Densities of states near the Fermi level of crystals that contain palladium

Using SIESTA 5.4.2 and PBE, the densities of states near the Fermi level were calculated for 10 crystals that contain palladium, as listed in the table below. The structures used here come from an earlier relaxation with PBEsol. Unlike the other columns, the mean atomic mass is not computed but simply read off from the formula.

<table>
<tr><th>crystal</th><th>structure</th><th>DOS within 0.2 eV of the Fermi level (states/eV per atom)</th><th>mean atomic mass (u)</th></tr>
<tr><td>NiPdGe</td><td>P6_3/mmc</td><td>0.560</td><td>79</td></tr>
<tr><td>ZrPdGe2</td><td>Pmc2_1</td><td>0.505</td><td>86</td></tr>
<tr><td>InAuPdSn</td><td>P3m1</td><td>0.491</td><td>134</td></tr>
<tr><td>TiPdGe</td><td>P-62m</td><td>0.472</td><td>76</td></tr>
<tr><td>PdRu3Si4</td><td>Amm2</td><td>0.465</td><td>65</td></tr>
<tr><td>CoPdSi2</td><td>P2_1</td><td>0.421</td><td>55</td></tr>
<tr><td>AgPd2Sn</td><td>R3m</td><td>0.340</td><td>110</td></tr>
<tr><td>Zn3Pd3GeSn</td><td>Pm</td><td>0.279</td><td>88</td></tr>
<tr><td>InPd2Sb</td><td>Pmn2_1</td><td>0.271</td><td>112</td></tr>
<tr><td>PdSi</td><td>Pnma</td><td>0.236</td><td>67</td></tr>
</table>

Sorting the crystals by density of states near the Fermi level does not bring any clear order into the mean atomic mass. Of all the crystals listed, NiPdGe comes out with the highest density of states near the Fermi level (0.560 states/eV per atom), while PdSi has the lowest (0.236 states/eV per atom).